## Crystals that contain mercury: mean nearest-neighbour distance and density

Here we look at 10 crystals that contain mercury. Their mean nearest-neighbour distance and density were calculated with SOGGA, using VASP, and are given in the table. Only the mean atomic mass is not a calculated result here. It follows from the formula alone.

```
crystal       structure  mean nearest-neighbour distance (Å)  density (g/cm³)  mean atomic mass (u)
HgSe           wurtzite                               2.6472            8.100                 139.8
Zr4Ti4Ag3Hg        I4mm                               2.8326            8.030                  90.0
BeHg2PbTe4          R3m                               2.7025            7.075                 141.0
Cu2HgSnSe4        I-42m                               2.4407            6.623                  95.3
MgHg2PbTe4          R3m                               2.8342            6.504                 142.9
Cu2HgSnSe3S          Cm                               2.3657            6.452                  89.4
Cu2HgSnSe2S2       Fmm2                               2.3572            6.255                  83.6
Li2HgPbTe4        I-42m                               2.7142            6.025                 116.5
Zn3HgSeS3           R3m                               2.3643            5.601                  71.5
Cu2HgSiS4        Pmn2_1                               2.2195            5.412                  60.5
```

When we compare the density with the mean atomic mass, we see that a higher density usually comes with a higher mean atomic mass. This does not hold for Zr4Ti4Ag3Hg and MgHg2PbTe4, though: the density of Zr4Ti4Ag3Hg is higher (8.030 g/cm³ compared with 6.504 g/cm³), yet its mean atomic mass is lower than that of MgHg2PbTe4 (90.0 u compared with 142.9 u). Density is the mean atomic mass over the volume per atom. For MgHg2PbTe4 the atoms are heavier than for Zr4Ti4Ag3Hg, but they also take up more room (36.483 Å³ against 18.621 Å³), and this is why MgHg2PbTe4 ends up less dense.